Below are the density, band gap and lattice parameter a of 7 crystals of space group P-43m that contain tellurium. They come from HSE06 calculations in VASP 6.6.1.

<table>
<tr><th>crystal</th><th>density (g/cm³)</th><th>band gap (eV)</th><th>a (Å)</th></tr>
<tr><td>Zn3PbTe4</td><td>5.680</td><td>0.552</td><td>6.44</td></tr>
<tr><td>Mg3CdTe4</td><td>4.239</td><td>2.694</td><td>6.48</td></tr>
<tr><td>Mg3HgTe4</td><td>4.773</td><td>1.954</td><td>6.48</td></tr>
<tr><td>MgHg3Te4</td><td>6.745</td><td>0.704</td><td>6.54</td></tr>
<tr><td>Cd3PbTe4</td><td>5.697</td><td>1.076</td><td>6.75</td></tr>
<tr><td>Hg3PbTe4</td><td>7.101</td><td>0.418</td><td>6.76</td></tr>
<tr><td>ZnPb3Te4</td><td>5.818</td><td>0.328</td><td>6.99</td></tr>
</table>

The lattice parameter a ranges from 6.44 Å for Zn3PbTe4 to 6.99 Å for ZnPb3Te4. Lattice parameter a and density mostly rise together. A larger lattice parameter a usually comes with a higher density. An exception is Mg3CdTe4. Its lattice parameter a of 6.48 Å is larger than the 6.44 Å of Zn3PbTe4. Its density of 4.239 g/cm³ is lower than the 5.680 g/cm³ of Zn3PbTe4. The 4 crystals that contain lead have a mean lattice parameter a of 6.74 Å. The others have a mean of 6.50 Å. Compare Cd3PbTe4 and Hg3PbTe4. Their lattice parameters a, 6.75 Å and 6.76 Å, are almost equal. Their densities, 5.697 g/cm³ and 7.101 g/cm³, are clearly different.